**Band gap and effective hole mass of crystals that contain cadmium**

Let us work through a set of 19 crystals that contain cadmium. Their band gap and effective hole mass were calculated with VASP at the mBJ level and are listed below. Keep in mind that the geometries come from an earlier relaxation with r2SCAN. Note the difference in kind here: the mean atomic mass comes from the formula alone, not from the calculations.

| crystal | band gap (eV) | hole mass (mₑ) | mean atomic mass (u) |
|---|---|---|---|
| Cd4Te3Se (Cm) | 1.567 | 0.4 | 113.93 |
| CdHgS2 (R3m) | 1.368 | 0.4 | 94.28 |
| Cd4TeSeS2 (Pm) | 1.540 | 0.5 | 90.04 |
| Zn3CdHg2Se3S3 (Cm) | 1.310 | 0.4 | 86.90 |
| Ga2CdSe4 (I-4) | 2.553 | 0.5 | 81.11 |
| ZnCd2HgS4 (Pm) | 1.950 | 0.5 | 77.38 |
| CdSiAs2 (I-42d) | 1.461 | 0.2 | 72.58 |
| CdSnO2 (P2_1/m) | 1.243 | 1.0 | 65.78 |
| Ga2CdS4 (I-4) | 3.526 | 0.7 | 54.30 |
| Zn4CdS5 (P3m1) | 2.811 | 0.9 | 53.42 |
| MgCdGePbO6 (R3) | 1.627 | 2.0 | 51.25 |
| MgCdWGeO6 (R3) | 2.070 | 1.8 | 48.92 |
| MgZnCd2O4 (P1) | 2.244 | 1.3 | 47.31 |
| Mg2Zn3Cd3O8 (Pm) | 2.249 | 1.2 | 44.37 |
| MgCdO2 (Pmmn) | 2.770 | 1.4 | 42.18 |
| MgZnCdO3 (P1) | 2.789 | 1.7 | 41.68 |
| MgZn2CdO4 (C2) | 2.649 | 1.4 | 41.43 |
| ZnCdSiGeO6 (Pc) | 3.956 | 2.0 | 37.45 |
| CaCd3C4O12 (P-1) | 5.897 | 3.0 | 30.87 |

Now compare effective hole mass with mean atomic mass. On the whole, the crystals with a larger effective hole mass are the ones whose mean atomic mass is lower. An exception appears with Cd4TeSeS2 and CdSiAs2. Although Cd4TeSeS2 has the larger effective hole mass (0.5 mₑ against 0.2 mₑ), its mean atomic mass of 90.04 u is higher than the 72.58 u of CdSiAs2.

MgCdGePbO6 and MgCdO2 also go against the tendency. The effective hole mass of MgCdGePbO6 is larger (2.0 mₑ versus 1.4 mₑ), and still the mean atomic mass of MgCdGePbO6, at 51.25 u, is higher than that of MgCdO2, at 42.18 u. Among the crystals, 10 contain oxygen. Their effective hole mass averages 1.7 mₑ, and that of the other crystals averages 0.5 mₑ.